### Computed band gap, ionisation energy and electron affinity of films that contain lithium

We report the band gap, ionisation energy and electron affinity of 6 films that contain lithium. All values were computed with r2SCAN+D3(BJ) in GPAW. Structural relaxation preceded these calculations and used PBE.

```
crystal	crystal structure	film	band gap (eV)	ionisation energy (eV)	electron affinity (eV)
Li2InCuP2(001)	–	7 Å, Li at the surface	0.97	3.521	2.554
LiBeAs(100)	P4/nmm	5.6 Å	0.78	4.428	3.646
NaLiC2(100)	Imm2	8.1 Å	4.00	4.848	0.847
LiGaSe2(11-20)	R3m	12.2 Å	1.28	5.848	4.572
LiI(110)	rock salt	12.8 Å	4.48	6.215	1.738
Li2CO3(001)	C2/c	8.7 Å	5.78	6.394	0.612
```

A higher ionisation energy usually goes with a larger band gap in this set. Compare LiBeAs(100) with Li2InCuP2(001). The ionisation energy is higher for LiBeAs(100) (4.428 eV against 3.521 eV). The band gap is smaller for LiBeAs(100) (0.78 eV against 0.97 eV). Among these crystals, the ionisation energy is highest for Li2CO3(001) (6.394 eV). It is lowest for Li2InCuP2(001) (3.521 eV).